Here are 7 crystals that contain indium, and for each one we've got the effective electron mass, formation energy and band gap, computed with PBE using the unnamed code. One caveat: whether all of these crystals can be made is not something this kind of calculation shows, and some exist only on paper.

```
crystal               electron mass (mₑ)  formation energy (eV/atom)  band gap (eV)
Sc2Al2InN5 (Cm)                    0.559                       -1.05            1.7
Sc2Al2GaInN6 (Cm)                  0.322                       -1.00            2.3
Li2GaInO4 (P-3m1)                  0.316                       -1.66            2.0
NaInSnO4 (Pmc2_1)                  0.235                       -1.62            1.5
Cs7K5In2As6 (Pm)                   0.189                       -0.39            0.5
Zn4GaInO7 (P6_3/mmc)               0.168                       -1.52            1.0
Al2GaIn3P6 (P1)                    0.112                       -0.39            1.3
```

There's a general trend here: the larger the band gap, the larger the effective electron mass, more or less. It doesn't hold for Al2GaIn3P6 compared with Cs7K5In2As6. Its band gap is larger (1.3 eV against 0.5 eV), yet its effective electron mass, at 0.112 mₑ, is smaller than that of Cs7K5In2As6, at 0.189 mₑ. The largest effective electron mass in the table belongs to Sc2Al2InN5, at 0.559 mₑ, and the smallest to Al2GaIn3P6, at 0.112 mₑ.